# Table of density, mean nearest-neighbour distance and formation energy for crystals that contain zirconium

For 11 crystals that contain zirconium, I calculated the density, mean nearest-neighbour distance and formation energy with PBE in VASP. The results are in the table below. The mean atomic mass in the table is not a result of the calculations. It follows directly from the formula.

| crystal | structure | density (g/cm³) | mean atomic mass (u) | mean nearest-neighbour distance (Å) | formation energy (eV/atom) |
|---|---|---|---|---|---|
| ZrSi5C6 | P3m1 | 3.67 | 25.3 | 1.92 | -0.14 |
| Zr2SiGeO8 | I-4m2 | 4.88 | 34.3 | 1.78 | -2.84 |
| Zr2TiGeO8 | Pmmm | 5.10 | 35.9 | 1.99 | -2.81 |
| YZr2Al3Ni3 | Cm | 5.82 | 58.7 | 2.58 | -0.64 |
| Zr3TiAl3Ga | Pm | 5.31 | 59.0 | 2.90 | -0.44 |
| ZrTiSiGe | P2_1 | 5.86 | 60.0 | 2.57 | -0.76 |
| Zr2FeSe2S2 | Cm | 5.09 | 65.8 | 2.41 | -1.21 |
| ZrAgS2 | R3m | 5.57 | 65.8 | 2.64 | -0.96 |
| ZrHf5N6 | C2/m | 12.59 | 89.0 | 2.26 | -1.76 |
| Lu4ZrSe4O4 | C2/m | 7.88 | 90.1 | 2.35 | -2.71 |
| Zr2HfSnTe8 | P2/m | 6.19 | 125.0 | 2.90 | -0.65 |

- The highest density belongs to ZrHf5N6 (12.59 g/cm³), and the lowest density to ZrSi5C6 (3.67 g/cm³).
- Crystals with a higher mean atomic mass tend, on the whole, to have a higher density as well.
- For Zr2FeSe2S2 and YZr2Al3Ni3 the tendency is reversed. The mean atomic mass is 65.8 u for Zr2FeSe2S2 and 58.7 u for YZr2Al3Ni3, while the density is 5.09 g/cm³ and 5.82 g/cm³, so that the density of Zr2FeSe2S2 is lower despite its higher mean atomic mass.
- The lower density of Zr2FeSe2S2 compared with YZr2Al3Ni3 comes from the space its atoms occupy. Each takes up 21.45 Å³ on average, against 16.76 Å³, and this outweighs their greater mass.

As a rule, PBE overestimates volumes a little, so the densities it gives are slightly below the measured values.